Listed below are 10 films with (110) faces with their mean nearest-neighbour distance and minimum direct gap, as calculated with r2SCAN in VASP.

```json
[
  {"crystal": "LiF(110)", "crystal structure": "rock salt", "film": "12.9 Å", "mean nearest-neighbour distance (Å)": 1.94, "minimum direct gap (eV)": 6.98},
  {"crystal": "KCl(110)", "crystal structure": "CsCl type", "film": "15.9 Å", "mean nearest-neighbour distance (Å)": 3.24, "minimum direct gap (eV)": 5.13},
  {"crystal": "RbKIBr(110)", "crystal structure": "P4/mmm", "film": "10.4 Å", "mean nearest-neighbour distance (Å)": 3.46, "minimum direct gap (eV)": 4.75},
  {"crystal": "BaWO4(110)", "crystal structure": "I4_1/amd", "film": "11.3 Å", "mean nearest-neighbour distance (Å)": 1.93, "minimum direct gap (eV)": 4.68},
  {"crystal": "MgSe(110)", "crystal structure": "zinc blende", "film": "4.2 Å", "mean nearest-neighbour distance (Å)": 2.49, "minimum direct gap (eV)": 3.77},
  {"crystal": "ZnS(110)", "crystal structure": "zinc blende", "film": "9.5 Å", "mean nearest-neighbour distance (Å)": 2.29, "minimum direct gap (eV)": 2.94},
  {"crystal": "NaNO2(110)", "crystal structure": "Imm2", "film": "8.9 Å", "mean nearest-neighbour distance (Å)": 1.54, "minimum direct gap (eV)": 2.90},
  {"crystal": "SnS2(110)", "crystal structure": "I-42d", "film": "13.6 Å", "mean nearest-neighbour distance (Å)": 2.37, "minimum direct gap (eV)": 1.92},
  {"crystal": "GaSb(110)", "crystal structure": "zinc blende", "film": "6.6 Å", "mean nearest-neighbour distance (Å)": 2.65, "minimum direct gap (eV)": 0.71},
  {"crystal": "InN(110)", "crystal structure": "zinc blende", "film": "14.1 Å", "mean nearest-neighbour distance (Å)": 2.14, "minimum direct gap (eV)": 0.44}
]
```

Between the minimum direct gap and the mean nearest-neighbour distance, the table revealed no consistent tendency. With a minimum direct gap of 4.75 eV, RbKIBr(110) was close to BaWO4(110) (4.68 eV), but its mean nearest-neighbour distance of 3.46 Å differed clearly from the 1.93 Å of BaWO4(110). The mean nearest-neighbour distance ranged from 1.54 Å for NaNO2(110) to 3.46 Å for RbKIBr(110).